**Basal-plane product of resistivity and mean free path, Drude plasma energy, density and volume per atom for a set of crystals of space group P4/mmm**

Collected here are the basal-plane product of resistivity and mean free path, Drude plasma energy, density and volume per atom of 17 crystals of space group P4/mmm, as obtained from PBEsol calculations in Quantum ESPRESSO.

```
crystal   basal-plane product of resistivity and mean free path (×10⁻¹⁶ Ω m²)  Drude plasma energy (eV)  density (g/cm³)  volume per atom (Å³)
MgZr2Ti                                                                 12.99                     3.739             5.06                20.893
Zr2TiAl                                                                  7.77                     4.818             5.54                19.285
TaMo3                                                                    7.18                     7.805            12.32                15.799
TiAl2Ag                                                                 17.14                     4.398             5.54                15.705
NbIr                                                                     5.56                     7.963            15.24                15.533
Nb2CuRu                                                                  7.86                     5.004             9.63                15.114
TiGa                                                                     8.41                     4.977             6.47                15.097
TiNbRu2                                                                  9.11                     4.838             9.66                14.741
HfMoSi4                                                                 12.48                     4.828             7.41                14.451
NiAg                                                                     6.55                     5.751            10.26                13.476
Al3PtRu2                                                                 9.02                     5.439             9.84                13.444
CuMo                                                                     4.74                     7.643             9.95                13.304
TiCuRu2                                                                  6.99                     5.141             9.89                13.166
Al2RhRu                                                                 10.66                     5.978             8.15                13.132
Al3CuRu2                                                                10.36                     5.164             7.32                13.105
CuRh                                                                     4.02                     6.791            10.97                12.603
HfTaCN                                                                   7.45                     8.022            14.32                11.172
```

In most cases, a crystal with a higher density has a smaller basal-plane product of resistivity and mean free path. An exception to the tendency is found in Al2RhRu and Zr2TiAl, where the density is higher for Al2RhRu (8.15 g/cm³ versus 5.54 g/cm³) while the basal-plane product of resistivity and mean free path of Al2RhRu is larger (10.66 ×10⁻¹⁶ Ω m² versus 7.77 ×10⁻¹⁶ Ω m²). Of all the entries, TiAl2Ag reaches the largest basal-plane product of resistivity and mean free path and CuRh the smallest basal-plane product of resistivity and mean free path, at 17.14 ×10⁻¹⁶ Ω m² and 4.02 ×10⁻¹⁶ Ω m² respectively.